Crystals that contain gallium: mean nearest-neighbour distance, shear modulus and elastic constant C12

The following 16 crystals that contain gallium are listed with their mean nearest-neighbour distance, shear modulus and elastic constant C12, as calculated with PBEsol in the unnamed program.

| crystal | structure | mean nearest-neighbour distance (Å) | shear modulus (GPa) | C12 (GPa) |
|---|---|---|---|---|
| ScGaO3 | R32 | 1.99 | 84.0 | 162.0 |
| Ga2O3 | R-3 | 1.92 | 86.6 | 149.0 |
| GaNi5As | P4/mmm | 2.36 | 85.5 | 139.5 |
| Sc4GaN5 | R-3m | 2.20 | 133.8 | 124.8 |
| GaCu3N | Pm-3m | 2.12 | 33.1 | 111.2 |
| Ga2InN3 | P6_3mc | 1.97 | 80.5 | 110.2 |
| Sc4GaPt3 | R-3m | 2.79 | 38.8 | 107.3 |
| Y2GaN3 | P3m1 | 2.10 | 34.0 | 107.3 |
| Sc2Ga4FeGe2 | I4/mmm | 2.54 | 47.2 | 47.5 |
| Ga2SbP | I-42d | 2.44 | 40.8 | 46.1 |
| Ga4GeSb2Te | I-42m | 2.53 | 30.3 | 37.4 |
| Al2GaSb2As | P3m1 | 2.56 | 32.5 | 36.1 |
| Ga5InSb6 | P3m1 | 2.67 | 27.7 | 32.9 |
| RbGaTe2 | P6_3/mmc | 3.04 | 10.7 | 32.1 |
| NaGaTe2 | I4/mcm | 2.83 | 10.4 | 27.1 |
| GaIn2Bi3 | I-4m2 | 2.83 | 15.0 | 21.8 |

There is a tendency for the mean nearest-neighbour distance to be smaller where the elastic constant C12 is higher. Sc4GaPt3 and Ga4GeSb2Te go against this tendency. The elastic constant C12 of Sc4GaPt3 is higher (107.3 GPa against 37.4 GPa), while its mean nearest-neighbour distance is larger: 2.79 Å against 2.53 Å. GaNi5As and Ga2InN3 also go against the trend. GaNi5As has the higher elastic constant C12 of the two, 139.5 GPa against 110.2 GPa, and still its mean nearest-neighbour distance is larger, with 2.36 Å for GaNi5As and 1.97 Å for Ga2InN3. Of the crystals in the table, RbGaTe2 has the largest mean nearest-neighbour distance at 3.04 Å, and Ga2O3 has the smallest, at 1.92 Å. Some of the crystals considered here exist only on paper, and calculations like these do not show whether all of them can be made.